# Computed density, Young's modulus and elastic constant C44 for crystals that contain germanium

The table below gives the density, Young's modulus and elastic constant C44 for 8 crystals that contain germanium, all of them calculated with WC in SIESTA.

\begin{tabular}{lrrr}
\hline
crystal & density (g/cm³) & Young's modulus (GPa) & C44 (GPa) \\
\hline
NaGe2 (CdI2 type) & 3.920 & 41.42 & 9.2 \\
GeSn (P3m1) & 5.414 & 65.76 & 23.5 \\
GeO2 (P3\_121) & 4.346 & 51.68 & 23.8 \\
MgGeAs2 (I-42d) & 4.054 & 62.22 & 34.5 \\
HfGeO4 (I-4m2) & 6.970 & 146.34 & 38.0 \\
Mg2Ge (antifluorite) & 3.084 & 107.58 & 44.6 \\
MgGeN2 (R3m) & 4.226 & 162.65 & 47.4 \\
ZnGeAs2 (I-42d) & 5.243 & 99.45 & 50.9 \\
\hline
\end{tabular}

On the whole, the Young's modulus rises with the elastic constant C44: where the elastic constant C44 is higher, the Young's modulus is mostly higher too. This does not hold for ZnGeAs2 and HfGeO4. Although ZnGeAs2 has the higher elastic constant C44 (50.9 GPa against 38.0 GPa), its Young's modulus (99.45 GPa) is lower than that of HfGeO4 (146.34 GPa).